Below are band gap, electron affinity and ionisation energy of 9 sheets that contain iodine. All values come from r2SCAN+D3(BJ) calculations run in GPAW 26.7.0.

\begin{tabular}{lrrrr}
\hline
crystal & form & band gap (eV) & electron affinity (eV) & ionisation energy (eV) \\
\hline
LiAuI4 & single layer & 1.1 & 5.40 & 6.5 \\
Mg4I5Br3 & 2 layers & 4.4 & 2.37 & 6.8 \\
BiIO & 3 layers & 1.9 & 4.69 & 6.6 \\
PbI2 & turned 180°, I over a deeper I & 2.9 & 3.73 & 6.6 \\
CuI & parallel, I over I & 2.3 & 2.62 & 4.9 \\
BiI3 & 2 layers & 2.8 & 3.86 & 6.7 \\
MgZnI4 & 2 layers & 2.5 & 4.06 & 6.5 \\
CaI2 & single layer & 4.4 & 2.68 & 7.0 \\
YSbI6 & 2 layers & 2.9 & 3.51 & 6.4 \\
\hline
\end{tabular}

Where the electron affinity is larger, the band gap is smaller in most cases. PbI2 and CuI run against this: PbI2 has the larger electron affinity (3.73 eV against 2.62 eV), yet its band gap is larger, 2.9 eV against 2.3 eV.